# Volume per atom and density of selected crystals of space group Cm

All values below are calculated results, not measurements: volume per atom and density of 7 crystals of space group Cm, obtained with PET-OMat-S using UPET.

| crystal | volume per atom (Å³) | density (g/cm³) |
|---|---|---|
| GaIn3P4 | 25.0 | 4.5 |
| Cs4Sb3As2P | 46.3 | 3.9 |
| Ga3AlAs4 | 23.7 | 4.7 |
| Cr2WMoN4 | 9.2 | 9.9 |
| Zr2Ta3NbN3 | 14.3 | 11.1 |
| ZrTiN2 | 11.0 | 6.3 |
| GaIn3N4 | 15.0 | 6.5 |

There is an inverse tendency between volume per atom and density. Where the volume per atom is larger, the density is mostly lower. Zr2Ta3NbN3 goes against this: its volume per atom is larger than that of Cr2WMoN4 (14.3 Å³ against 9.2 Å³), yet its density is higher (11.1 g/cm³ against 9.9 g/cm³). Zr2Ta3NbN3 has the larger volume per atom but is still denser than Cr2WMoN4, because its atoms are heavier on average: 95.58 u against 54.98 u. Density is mean atomic mass over volume per atom, and the mass difference outweighs the volume difference. The density of Zr2Ta3NbN3 is the highest in the set (11.1 g/cm³), and that of Cs4Sb3As2P is the lowest (3.9 g/cm³). Mean density: 8.4 g/cm³ for the 4 crystals that contain nitrogen, 4.4 g/cm³ for the remaining ones.